# Calculated volume per atom, density and formation energy of crystals of four elements

Using VASP at the PBEsol level, we obtained the volume per atom, density and formation energy of 7 crystals of four elements, as listed below. Mean atomic masses were taken from the formulas and are not results of the calculations.

\begin{tabular}{lrrrr}
\hline
crystal & mean atomic mass (u) & volume per atom (Å³) & density (g/cm³) & formation energy (eV/atom) \\
\hline
CaMg2Ni3H9 (P-3m1) & 18 & 7.64 & 4.0 & -0.35 \\
W2GeSnO8 (Cmm2) & 57 & 12.73 & 7.5 & -1.81 \\
CaSn3Se2S2 (P4/mmm) & 77 & 24.86 & 5.2 & -0.86 \\
GaIn2SbP2 (Imm2) & 81 & 26.24 & 5.1 & -0.19 \\
Rb6CuAuO2 (P-6m2) & 81 & 33.34 & 4.0 & -0.50 \\
Nb2NiPtSi2 (P2\_1/m) & 83 & 14.08 & 9.7 & -0.84 \\
Y8Bi3SbS6 (P-6m2) & 92 & 26.98 & 5.6 & -1.49 \\
\hline
\end{tabular}

At −0.19 eV/atom, the formation energy of GaIn2SbP2 is the highest in the table. That of W2GeSnO8, −1.81 eV/atom, is the lowest. With few exceptions, the density is lower where the formation energy is higher. Exceptions do occur. Nb2NiPtSi2 has a higher formation energy than Y8Bi3SbS6 (−0.84 eV/atom against −1.49 eV/atom), yet its density is higher (9.7 g/cm³ against 5.6 g/cm³).